### Table of electron affinity and effective electron mass for single layers

This table covers 8 single layers. Their electron affinity and effective electron mass were calculated with PBEsol using GPAW 26.7.0. Relaxed structures served as input, obtained beforehand with r2SCAN.

```
crystal	electron affinity (eV)	electron mass (mₑ)
SnPHO3	1.8	2.08
TiBr2	4.0	1.10
W2MoTe4Se2	3.7	0.42
W2MoTe2Se2S2	3.7	0.41
W2MoSe2S4	4.0	0.40
BiSbS3	5.0	0.20
BiSbSe3	4.8	0.12
BiSbTe3	4.3	0.10
```

Crystals with a larger electron affinity tend to have a smaller effective electron mass. TiBr2 runs against this tendency: its electron affinity of 4.0 eV is larger than that of W2MoTe2Se2S2 (3.7 eV), yet its effective electron mass, 1.10 mₑ, is larger than the 0.41 mₑ of W2MoTe2Se2S2.

Also at odds with the tendency is BiSbS3 relative to BiSbTe3. Its electron affinity (5.0 eV) is larger than that of BiSbTe3 (4.3 eV), and still its effective electron mass (0.20 mₑ) is larger than the value for BiSbTe3 (0.10 mₑ). Among the 3 crystals that contain antimony, the electron affinity averages 4.7 eV. The remaining crystals average 3.4 eV.